Take 19 crystals that contain oxygen. Their elastic constant C44 and volume per atom, as listed below, were obtained from PET-OMat-S calculations in UPET.

```
crystal,C44 (GPa),volume per atom (Å³)
AgPO3 (R-3),17.16,10.96
BaMoB2O6 (R-3),23.01,13.23
Li2NbVO6 (R3),28.48,10.43
ZnFeC2O6 (R-3),36.41,9.99
Ca3TaO4 (Pm-3m),47.83,12.96
Tl2MoO6 (P-31m),50.37,13.25
SrMoO3 (cubic perovskite),54.63,13.45
Sr2ZrNbO6 (P4/mmm),55.45,14.13
Li2TaCo3O8 (R-3m),57.20,9.89
BaSrRu2O6 (Fm-3m),69.24,12.92
La2AlRuO6 (R-3),69.67,11.90
KAlO2 (Fd-3m),70.32,16.41
MnIn2FeO6 (P-6m2),80.85,12.24
La2MnFeO6 (Fm-3m),86.70,12.11
K2TiWO6 (P4/mmm),94.85,12.61
Li2WSnO6 (R3),101.64,10.86
HfVO4 (P-42_1m),104.31,11.49
La2AlBO6 (P4/mmm),158.64,10.34
HfVO4 (R-3m),169.78,10.09
```

KAlO2 has the largest volume per atom here, 16.41 Å³. Li2TaCo3O8 has the smallest, 9.89 Å³. Put the volume per atom next to the elastic constant C44. No clear pattern shows up in this set. Look at the 3 crystals that contain lithium. On average their volume per atom is 10.39 Å³. For the rest it is 12.38 Å³.

A word of caution. Some of these crystals exist only on paper. Calculations of this kind cannot tell whether they can be made.